This table brings together the longitudinal speeds of sound of 10 crystals that contain magnesium. The numbers come from calculations with PET-OMat-S in UPET. The mean atomic mass in the table is not a calculated result but follows directly from each formula.

```
crystal       structure  mean atomic mass (u)  longitudinal speed of sound (km/s)
Y2MgNiCu           Cmmm                 64.87                                4.35
Mg3CdTe2Se2        Pmmm                 74.81                                4.28
MgZnCd2Se4         Imm2                 78.80                                3.85
Mg2ZnCdO4          R-3m                 36.30                                6.56
Mg3SbAs            Cmme                 53.92                                4.67
YMgAuSn           F-43m                107.22                                3.32
Mg4ZrSi2SnN8         P1                 29.71                                7.81
Mg3Zn2CdTe6          Cm                 90.14                                3.51
CaMg2          P6_3/mmc                 29.56                                5.24
Mg3Cd3Te5Se          Cm                 93.93                                3.42
```

As a rule, though not without exceptions, a crystal with a higher longitudinal speed of sound in this table has a lower mean atomic mass. An exception to this trend shows up with Mg2ZnCdO4 and CaMg2. Although Mg2ZnCdO4 has the higher longitudinal speed of sound of the two (6.56 km/s against 5.24 km/s), its mean atomic mass is higher, at 36.30 u against 29.56 u. Mg4ZrSi2SnN8 stands out with the highest longitudinal speed of sound in the table (7.81 km/s), and YMgAuSn has the lowest longitudinal speed of sound (3.32 km/s).